# Calculated values of minimum direct gaps for crystals that contain chlorine

The following table gives the minimum direct gaps for 8 crystals that contain chlorine. These values come from HSE06 calculations carried out in Quantum ESPRESSO 7.5. All structures used here were relaxed beforehand with PBE. Unlike the other columns, the mean atomic mass is derived from the formula rather than calculated.

```
crystal,structure,minimum direct gap (eV),mean atomic mass (u)
RbCl,CsCl type,6.2,60
CaCl2,fluorite,6.3,37
SrCl2,fluorite,6.8,53
RbClO4,F-43m,6.9,31
YCl3,ReO3 type,5.9,49
LaCl3,P6_3/m,5.8,61
CsClO4,F-43m,7.1,39
Ag3BrCl2,P-6m2,2.1,79
```

The minimum direct gap is largest for CsClO4 (7.1 eV) and smallest for Ag3BrCl2 (2.1 eV). A higher mean atomic mass is, in most cases, accompanied by a smaller minimum direct gap. RbCl departs from this trend. Its mean atomic mass is higher than that of YCl3 (60 u against 49 u), yet its minimum direct gap is larger (6.2 eV against 5.9 eV).